# Crystals that contain boron: minimum optical phonon frequency and elastic constant C44

We calculated the minimum optical phonon frequency and elastic constant C44 of 21 crystals that contain boron. The method was r2SCAN. The calculations ran in VASP.

```
crystal	structure	min. optical phonon at Γ (cm⁻¹)	C44 (GPa)
B4PN3	P-43m	500	311.71
MoB2	P6_3/mmc	204	254.75
VB2	P6/mmm	480	231.81
GaBN2	P-4m2	341	212.64
GaB2PN2	I-4m2	194	197.72
ScB2	P6/mmm	418	188.16
B2AsP	P-4m2	261	175.25
InB3N4	P-43m	278	152.17
GaB2PN2	P3m1	176	139.16
B2SbAs	P-4m2	161	125.54
GaBP2	P-4m2	184	107.35
B2SbAs	R3m	117	97.42
GaBAs2	P-4m2	124	86.08
SrB6	Pm-3m	170	80.52
InBAs2	P-4m2	84	58.26
AlBSbP	P3m1	94	46.86
InBAsP	R3m	77	46.46
CaB6	Pm-3m	138	46.42
YB6	Pm-3m	118	41.37
InBSbP	R3m	69	40.11
Cd3BN3	P4/mmm	56	25.49
```

Crystals with a higher elastic constant C44 mostly have a higher minimum optical phonon frequency as well. Not every pair follows the trend. For MoB2, the elastic constant C44 is 254.75 GPa and the minimum optical phonon frequency is 204 cm⁻¹. For ScB2, they are 188.16 GPa and 418 cm⁻¹. So MoB2 has the higher elastic constant C44 but the lower minimum optical phonon frequency.

GaB2PN2 (I-4m2) and InB3N4 also depart from the tendency: GaB2PN2 (I-4m2) has the higher elastic constant C44 (197.72 GPa against 152.17 GPa), yet its minimum optical phonon frequency is lower (194 cm⁻¹ against 278 cm⁻¹). The minimum optical phonon frequency ranges from 56 cm⁻¹ for Cd3BN3 to 500 cm⁻¹ for B4PN3. Whether all of these crystals can be made is not answered by such calculations. Some of them have only been studied on paper.